Results: mean nearest-neighbour distance, density and band gap for crystals that contain tellurium

I used VASP with r2SCAN to calculate the mean nearest-neighbour distance, density and band gap of the 12 crystals that contain tellurium in this table. The mean atomic mass needs no calculation beyond the formula itself.

```json
[
  {"crystal": "Ba2CdTe3", "structure": "Pnma", "mean atomic mass (u)": 128.3, "mean nearest-neighbour distance (Å)": 3.06, "density (g/cm³)": 5.561, "band gap (eV)": 1.9},
  {"crystal": "Ge2SnTe3", "structure": "P-3m1", "mean atomic mass (u)": 107.8, "mean nearest-neighbour distance (Å)": 3.03, "density (g/cm³)": 6.303, "band gap (eV)": 0.1},
  {"crystal": "AlTe", "structure": "rock salt", "mean atomic mass (u)": 77.3, "mean nearest-neighbour distance (Å)": 2.92, "density (g/cm³)": 5.161, "band gap (eV)": 0.0},
  {"crystal": "PdPtTe2", "structure": "P-6m2", "mean atomic mass (u)": 139.2, "mean nearest-neighbour distance (Å)": 2.80, "density (g/cm³)": 10.590, "band gap (eV)": 0.0},
  {"crystal": "MgZnCd2Te4", "structure": "Cm", "mean atomic mass (u)": 103.1, "mean nearest-neighbour distance (Å)": 2.74, "density (g/cm³)": 5.168, "band gap (eV)": 1.6},
  {"crystal": "Hg5Te2Se2S", "structure": "Imm2", "mean atomic mass (u)": 144.8, "mean nearest-neighbour distance (Å)": 2.70, "density (g/cm³)": 7.703, "band gap (eV)": 0.0},
  {"crystal": "Zn2CdHgTe2Se2", "structure": "Cmm2", "mean atomic mass (u)": 107.1, "mean nearest-neighbour distance (Å)": 2.58, "density (g/cm³)": 6.186, "band gap (eV)": 0.6},
  {"crystal": "Zn2TeSe", "structure": "Pmn2_1", "mean atomic mass (u)": 84.3, "mean nearest-neighbour distance (Å)": 2.50, "density (g/cm³)": 5.479, "band gap (eV)": 1.4},
  {"crystal": "Ga2TeSe2", "structure": "P1", "mean atomic mass (u)": 85.0, "mean nearest-neighbour distance (Å)": 2.43, "density (g/cm³)": 5.112, "band gap (eV)": 1.6},
  {"crystal": "Cu3SbTe2S2", "structure": "C2", "mean atomic mass (u)": 79.0, "mean nearest-neighbour distance (Å)": 2.38, "density (g/cm³)": 5.617, "band gap (eV)": 0.0},
  {"crystal": "Sr2CuTeO6", "structure": "I4/m", "mean atomic mass (u)": 46.2, "mean nearest-neighbour distance (Å)": 2.07, "density (g/cm³)": 6.108, "band gap (eV)": 0.8},
  {"crystal": "WTeO6", "structure": "P2/m", "mean atomic mass (u)": 50.9, "mean nearest-neighbour distance (Å)": 1.89, "density (g/cm³)": 5.787, "band gap (eV)": 1.7}
]
```

As a rule in this table, a higher mean atomic mass goes together with a larger mean nearest-neighbour distance. An exception is Zn2CdHgTe2Se2: its mean atomic mass is higher than that of AlTe (107.1 u against 77.3 u), yet its mean nearest-neighbour distance is smaller (2.58 Å against 2.92 Å). Ba2CdTe3 has the largest mean nearest-neighbour distance in the table, 3.06 Å, and WTeO6 has the smallest mean nearest-neighbour distance, 1.89 Å. I keep in mind that calculations like these say nothing about whether each crystal can be made, and some exist only on paper.